Listed below are 7 point defects in crystals that contain ruthenium together with their change in volume per atom, density of states near the Fermi level and distance to the site's neighbours, as calculated in VASP 6.6.1 at the r2SCAN level.

| crystal | crystal structure | defect | change in volume (%) | DOS within 0.4 eV of the Fermi level (states/eV per atom) | mean distance to neighbours (Å) |
|---|---|---|---|---|---|
| RuO2 | P4_2/mnm | As-doped, cell of 24 atoms | 5.507 | 0.610 | 2.238 |
| Al2RhRu | P4/mmm | 12.5% Au | 0.864 | 0.283 | 2.660 |
| Ru2B3 | P6_3/mmc | 16.7% Ga | 10.028 | 0.273 | 2.223 |
| Ir5Ru3 | Amm2 | 16.7% Cu | -0.629 | 0.937 | 2.705 |
| Al6Cu3IrRu4 | Amm2 | 16.7% Ga | 0.312 | 0.457 | 2.764 |
| Cu2Ru3Mo | P-6m2 | 8.33% Au | 1.091 | 0.934 | 2.726 |
| RuRe2B2 | P4/mbm | 12.5% W | 0.443 | 0.538 | 2.649 |

The change in volume per atom and the distance to the site's neighbours tend to move in opposite directions: a larger change in volume per atom mostly goes with a smaller distance to the site's neighbours. One case running against this is Cu2Ru3Mo with 8.33% Au, whose change in volume per atom (1.091 %) exceeds that of RuRe2B2 with 12.5% W (0.443 %) while its distance to the site's neighbours (2.726 Å) is larger than that of RuRe2B2 with 12.5% W (2.649 Å). For the change in volume per atom, the extremes are Ru2B3 with 16.7% Ga (10.028 %) and Ir5Ru3 with 16.7% Cu (-0.629 %), the former being the largest and the latter the smallest.